For 15 crystals that contain indium, the transverse speed of sound and longitudinal speed of sound were calculated with UPET 0.3.1 at the PET-MAD-S 1.6+D3(BJ) level and are given in the table.

```
crystal      structure  transverse speed of sound (km/s)  longitudinal speed of sound (km/s)
Sc3AlIn2N6          Cm                              4.80                                 8.1
InAs          wurtzite                              2.16                                 4.1
Sc2In2Sb3F3         C2                              1.41                                 3.3
ScInN2            C2/m                              4.35                                 7.4
AlGaIn4As6          Cm                              2.36                                 4.3
In2SbP             R3m                              2.10                                 4.0
Y2ScInN4         I-4m2                              4.35                                 7.4
AlGa2In3P6          Cm                              2.98                                 5.4
AlGa3In3P7         R3m                              3.05                                 5.5
Sc5InN6           C2/m                              5.41                                 8.8
NaIn2AgS4         C2/m                              2.07                                 4.3
In4SbAs2P           Cm                              2.11                                 4.0
Lu2ScInN4        I-4m2                              3.84                                 6.2
AlGaInP3          P3m1                              3.27                                 5.8
AlInO3             R32                              4.08                                 7.6
```

A higher longitudinal speed of sound usually goes together with a higher transverse speed of sound in this table. One exception is NaIn2AgS4. Its longitudinal speed of sound is higher than that of In4SbAs2P (4.3 km/s against 4.0 km/s), but its transverse speed of sound, 2.07 km/s, is lower than that of In4SbAs2P, 2.11 km/s. Of the crystals in the table, 5 contain nitrogen. Their mean longitudinal speed of sound is 7.6 km/s, while that of the others is 4.8 km/s. The longitudinal speed of sound is highest for Sc5InN6 (8.8 km/s) and lowest for Sc2In2Sb3F3 (3.3 km/s).